Ionisation energy, band gap and electron affinity of films with (110) faces that contain oxygen

The unnamed code was used with r2SCAN+rVV10 for all entries. The table holds ionisation energy, band gap and electron affinity. It covers 9 films with (110) faces that contain oxygen.

| crystal | crystal structure | film | ionisation energy (eV) | band gap (eV) | electron affinity (eV) |
|---|---|---|---|---|---|
| Ti3Pb2O8(110) | C2/m | 16.0 Å | 5.42 | 2.29 | 3.1 |
| AlWO4(110) | C2/m | 9.7 Å | 5.59 | 1.32 | 4.3 |
| BeO(110) | P4_2/mnm | 11.4 Å | 5.24 | 2.16 | 3.1 |
| YPO4(110) | I4_1/amd | 4.9 Å | 7.63 | 5.03 | 2.6 |
| Y2Si2O7(110) | C2/m | 10.7 Å | 6.51 | 4.81 | 1.7 |
| HfO2(110) | P4_2/mnm | 10.4 Å | 7.21 | 3.24 | 4.0 |
| MgSiO3(110) | Cmcm | 10.3 Å | 6.30 | 4.12 | 2.2 |
| MgO(110) | rock salt | 11.9 Å | 4.86 | 2.66 | 2.2 |
| SiGeO4(110) | I4_1md | 8.6 Å | 8.88 | 3.85 | 5.0 |

There is a trend here. Where the ionisation energy is higher, the band gap is mostly larger as well. Not every pair fits. AlWO4(110) has the higher ionisation energy, 5.59 eV compared with 4.86 eV for MgO(110). Its band gap, 1.32 eV, is smaller than the 2.66 eV of MgO(110). 3 of the crystals contain silicon. Their mean ionisation energy is 7.23 eV. For the others it is 5.99 eV. Among these crystals, SiGeO4(110) has the highest ionisation energy. MgO(110) has the lowest one.